**Minimum direct gap and static permittivity of crystals of space group Pnnm**

The table below lists the minimum direct gap and static permittivity of 10 crystals of space group Pnnm, all calculated with r2SCAN in the unnamed plane-wave code.

| crystal | minimum direct gap (eV) | static relative permittivity |
|---|---|---|
| CaI2 | 4.0 | 7 |
| SrCl2 | 6.1 | 7 |
| GaS | 2.4 | 10 |
| InS | 2.1 | 14 |
| InSe | 1.7 | 16 |
| AlS | 2.2 | 8 |
| Mg2C3 | 3.0 | 10 |
| AlSe | 1.9 | 9 |
| GaSe | 1.9 | 11 |
| CN | 5.0 | 7 |

The static permittivity and the minimum direct gap broadly run against each other here: where the first is higher, the second is usually smaller. The trend breaks for Mg2C3 relative to AlS, where a higher static permittivity (10 rather than 8) comes with a minimum direct gap that is larger, namely 3.0 eV rather than 2.2 eV. Looking at the minimum direct gap, the extremes are SrCl2 at 6.1 eV and InSe at 1.7 eV. The mean minimum direct gap is 1.8 eV over the 3 crystals that contain selenium and 3.5 eV over the others.